**Table of distance to the site's neighbours and substitution energy for point defects in crystals that contain oxygen**

None of the values in this table are measured. The distance to the site's neighbours and substitution energy of these 10 point defects in crystals that contain oxygen come from PBEsol calculations carried out in Quantum ESPRESSO 7.5.

```
crystal	crystal structure	defect	mean distance to neighbours (Å)	substitution energy (eV)
ZnSiO3	R32	Al-doped, cell of 40 atoms	1.919	0.6
BaTiO3	Amm2	V-doped, cell of 30 atoms	1.958	2.4
ZrHfO4	P-4m2	Cu-doped, cell of 24 atoms	1.959	11.5
IrRuO4	Cmmm	Nb-doped, cell of 24 atoms	1.980	-5.1
ZnO	zinc blende	Cu-doped, cell of 32 atoms	1.980	2.7
Zr3HfO8	I-42m	Nb-doped, cell of 24 atoms	2.005	3.4
BaTiB2O6	R-3	Zr-doped, cell of 40 atoms	2.065	-1.0
ScZnAlO4	R3m	Hg-doped, cell of 28 atoms	2.138	8.5
AlInO3	R3c	Zn-doped, cell of 40 atoms	2.143	2.3
InCu3O2	R-3m	Hg-doped, cell of 24 atoms	2.791	0.4
```

The distance to the site's neighbours and the substitution energy of these crystals do not follow each other in any clear way. V-doped BaTiO3 and Nb-doped IrRuO4 have nearly the same distance to the site's neighbours, 1.958 Å and 1.980 Å, but clearly different substitution energies: 2.4 eV and −5.1 eV. If we sort the table by distance to the site's neighbours, Hg-doped InCu3O2 comes out on top with 2.791 Å and Al-doped ZnSiO3 at the bottom with 1.919 Å. The defects are neutral, and their energies are for atoms exchanged with the pure elements.